The 16 crystals of two elements in the table below were treated with PET-OMat-S in UPET, and their calculated formation energy and mean nearest-neighbour distance are listed.

| crystal | formation energy (eV/atom) | mean nearest-neighbour distance (Å) |
|---|---|---|
| Al3Ga (Cmmm) | 0.025 | 2.87 |
| SiGe3 (P6_3mc) | 0.019 | 2.44 |
| VP (NiAs type) | -0.836 | 2.39 |
| AlAg (Fd-3m) | 0.084 | 2.82 |
| Co5Os (R32) | 0.084 | 2.49 |
| ScBi (rock salt) | -0.646 | 3.02 |
| RuMo (R-3m) | 0.131 | 2.74 |
| LaZn5 (P6/mmm) | -0.319 | 2.75 |
| ZnCu (CsCl type) | -0.092 | 2.56 |
| CaH2 (Pnma) | -0.581 | 2.29 |
| Ni2Ge (P-62m) | -0.303 | 2.39 |
| Cr3In2 (R-3m) | 0.313 | 2.47 |
| NbC (Cmcm) | -0.212 | 2.20 |
| CuPt3 (I4/mmm) | -0.088 | 2.75 |
| Mn3Ga (P6_3/mmc) | -0.053 | 2.48 |
| Ru3Mo2 (R-3m) | 0.130 | 2.73 |

The data show no consistent trend linking the formation energy to the mean nearest-neighbour distance.